The table lists the density, mean nearest-neighbour distance and formation energy of 8 crystals of space group P6_222, as calculated with PBE in VASP. Values of mean atomic mass are taken from the formula and were not calculated.

| crystal | mean atomic mass (u) | density (g/cm³) | mean nearest-neighbour distance (Å) | formation energy (eV/atom) |
|---|---|---|---|---|
| BeF2 | 15.67 | 2.070 | 1.562 | -3.26 |
| SiO2 | 20.03 | 2.371 | 1.623 | -2.80 |
| NbSi2 | 49.69 | 5.609 | 2.587 | -0.56 |
| LaAl2C | 51.22 | 4.813 | 2.368 | -0.02 |
| LaZn2B | 70.12 | 6.116 | 2.367 | 0.00 |
| TaSi2 | 79.04 | 8.949 | 2.583 | -0.47 |
| TaAs2 | 110.26 | 10.742 | 2.807 | -0.09 |
| LaPt2B | 134.97 | 12.518 | 2.374 | -0.93 |

In general, the mean nearest-neighbour distance is larger where the density is higher. Not all crystals follow this pattern. For LaPt2B, the density is 12.518 g/cm³ and thus higher than the 5.609 g/cm³ of NbSi2, while the mean nearest-neighbour distance of LaPt2B (2.374 Å) is smaller than that of NbSi2 (2.587 Å). The mean nearest-neighbour distance is largest for TaAs2 and smallest for BeF2, with values of 2.807 Å and 1.562 Å respectively.